Calculated bulk modulus and formation energy of crystals of space group Pm

Using PBEsol as implemented in VASP 6.6.1, the bulk modulus and formation energy were computed for 6 crystals of space group Pm. The table summarizes these values. The mean atomic mass is derived from the composition given by the formula, not from any calculation.

| crystal | bulk modulus (GPa) | formation energy (eV/atom) | mean atomic mass (u) |
|---|---|---|---|
| Mg4ZnCdO6 | 160.59 | -2.25 | 30.9 |
| Mg3CdO4 | 115.99 | -2.27 | 31.2 |
| AlGa2BP3N | 116.33 | -0.39 | 35.5 |
| Ga4AsP3 | 80.98 | -0.37 | 55.8 |
| BaSr3Br2N2 | 47.97 | -1.41 | 73.5 |
| AlGaIn2Sb4 | 46.53 | -0.08 | 101.7 |

In general, the mean atomic mass is higher where the formation energy is higher, with some exceptions. Not every pair follows this rule. With -2.25 eV/atom against -2.27 eV/atom, Mg4ZnCdO6 has a higher formation energy than Mg3CdO4, but its mean atomic mass is lower: 30.9 u compared with 31.2 u. The highest formation energy in the table belongs to AlGaIn2Sb4 (-0.08 eV/atom), while Mg3CdO4 has the lowest (-2.27 eV/atom). The 3 crystals that contain gallium have a mean formation energy of -0.28 eV/atom, compared with -1.98 eV/atom for the others.